The table lists maximum atomic spin moment and gap between filled and empty levels for 7 point defects in crystals that contain silicon, calculated with r2SCAN in VASP 6.6.1.

| crystal | crystal structure | defect | max. spin moment of an atom (μB) | gap between filled and empty levels (eV) |
|---|---|---|---|---|
| SrSiO3 | C2/c | Sb-doped, cell of 30 atoms | 0.268 | 1.3 |
| MgSiO3 | C2/c | 12.5% Sb | 0.230 | 0.9 |
| SiO2 | P4_12_12 | 25% Fe | 3.274 | 0.8 |
| SiGe2Sn3N8 | Pm | Sn vacancy (site 1 of 3), cell of 27 atoms | 0.652 | 0.7 |
| SiC | wurtzite | H-doped, cell of 48 atoms | 0.375 | 0.1 |
| SiGe | zinc blende | Mn-doped, cell of 32 atoms | 3.715 | 0.0 |
| Zn2SiO4 | I-42d | In-doped, cell of 28 atoms | 0.130 | 0.0 |

No clear relation between maximum atomic spin moment and gap between filled and empty levels is seen in this table. Among the 4 crystals that contain oxygen, the gap between filled and empty levels averages 0.8 eV. The other crystals average 0.3 eV.